**Crystals with the Heusler structure compared by lattice parameter a, density of states near the Fermi level and Fermi velocity**

Using GPAW 26.7.0 and the r2SCAN method, we computed the lattice parameter a, density of states near the Fermi level and Fermi velocity for 13 crystals with the Heusler structure, and the table gathers them in one place. Unlike the other columns, the mean atomic mass requires no calculation of the crystal. The formula alone fixes it.

```json
[
  {"crystal": "AlRu2Mo", "a (Å)": 6.0907, "mean atomic mass (u)": 81, "DOS within 0.2 eV of the Fermi level (states/eV per atom)": 0.9, "mean Fermi velocity (×10⁵ m/s)": 2.492},
  {"crystal": "TiInNi2", "a (Å)": 6.0644, "mean atomic mass (u)": 70, "DOS within 0.2 eV of the Fermi level (states/eV per atom)": 0.8, "mean Fermi velocity (×10⁵ m/s)": 3.085},
  {"crystal": "Li2TiAl", "a (Å)": 6.1807, "mean atomic mass (u)": 22, "DOS within 0.2 eV of the Fermi level (states/eV per atom)": 0.5, "mean Fermi velocity (×10⁵ m/s)": 3.569},
  {"crystal": "ZrAlNi2", "a (Å)": 6.0838, "mean atomic mass (u)": 59, "DOS within 0.2 eV of the Fermi level (states/eV per atom)": 0.8, "mean Fermi velocity (×10⁵ m/s)": 3.660},
  {"crystal": "TiZnNi2", "a (Å)": 5.8149, "mean atomic mass (u)": 58, "DOS within 0.2 eV of the Fermi level (states/eV per atom)": 0.7, "mean Fermi velocity (×10⁵ m/s)": 3.823},
  {"crystal": "Al2NiRu", "a (Å)": 5.8564, "mean atomic mass (u)": 53, "DOS within 0.2 eV of the Fermi level (states/eV per atom)": 0.4, "mean Fermi velocity (×10⁵ m/s)": 4.514},
  {"crystal": "TiInCu2", "a (Å)": 6.2011, "mean atomic mass (u)": 72, "DOS within 0.2 eV of the Fermi level (states/eV per atom)": 0.4, "mean Fermi velocity (×10⁵ m/s)": 4.818},
  {"crystal": "LiCo2Ge", "a (Å)": 5.5576, "mean atomic mass (u)": 49, "DOS within 0.2 eV of the Fermi level (states/eV per atom)": 0.4, "mean Fermi velocity (×10⁵ m/s)": 5.063},
  {"crystal": "ScGaCu2", "a (Å)": 6.1451, "mean atomic mass (u)": 60, "DOS within 0.2 eV of the Fermi level (states/eV per atom)": 0.3, "mean Fermi velocity (×10⁵ m/s)": 6.475},
  {"crystal": "LiPd2Pb", "a (Å)": 6.4456, "mean atomic mass (u)": 107, "DOS within 0.2 eV of the Fermi level (states/eV per atom)": 0.4, "mean Fermi velocity (×10⁵ m/s)": 8.399},
  {"crystal": "CaInAu2", "a (Å)": 6.9896, "mean atomic mass (u)": 137, "DOS within 0.2 eV of the Fermi level (states/eV per atom)": 0.4, "mean Fermi velocity (×10⁵ m/s)": 10.313},
  {"crystal": "Li2AgSn", "a (Å)": 6.4970, "mean atomic mass (u)": 60, "DOS within 0.2 eV of the Fermi level (states/eV per atom)": 0.3, "mean Fermi velocity (×10⁵ m/s)": 10.942},
  {"crystal": "MgInAg2", "a (Å)": 6.6927, "mean atomic mass (u)": 89, "DOS within 0.2 eV of the Fermi level (states/eV per atom)": 0.2, "mean Fermi velocity (×10⁵ m/s)": 14.649}
]
```

The mean atomic mass and the lattice parameter a are broadly linked, in that crystals with a higher mean atomic mass mostly show a larger lattice parameter a. Compare TiInNi2 and Li2TiAl: the mean atomic mass is higher for TiInNi2 (70 u, against 22 u), while the lattice parameter a is smaller (6.0644 Å, against 6.1807 Å). On average, the lattice parameter a is 6.4870 Å for the 4 crystals that contain indium and 6.0746 Å for the remaining ones.